Crystals that contain chlorine: effective electron mass, minimum direct gap and effective hole mass

The table below lists the effective electron mass, minimum direct gap and effective hole mass of 7 crystals that contain chlorine, as calculated with GLLB-SC in GPAW 26.7.0. The structures on which these results rest had been relaxed with rev-vdW-DF2 beforehand.

| crystal | electron mass (mₑ) | minimum direct gap (eV) | hole mass (mₑ) |
|---|---|---|---|
| CaSnCl4 (P4/nmm) | 0.70 | 5.01 | 3.202 |
| Ga2PCl (P-6m2) | 0.55 | 2.07 | 2.057 |
| SrGeCl4 (P4/nmm) | 0.60 | 4.88 | 2.020 |
| CaPbCl4 (P4/nmm) | 0.71 | 5.80 | 1.937 |
| MoSiN2Cl4 (Amm2) | 1.52 | 3.24 | 1.672 |
| Ge2NCl (Pmn2_1) | 0.41 | 1.59 | 0.772 |
| In2BrCl (Amm2) | 0.28 | 2.28 | 0.356 |

On the whole, crystals with a larger minimum direct gap also have a larger effective electron mass. The tendency does not hold in every case. Compare CaSnCl4 and MoSiN2Cl4: the former has the larger minimum direct gap (5.01 eV against 3.24 eV), but its effective electron mass is smaller (0.70 mₑ against 1.52 mₑ). The largest minimum direct gap in the table belongs to CaPbCl4 (5.80 eV), the smallest to Ge2NCl (1.59 eV).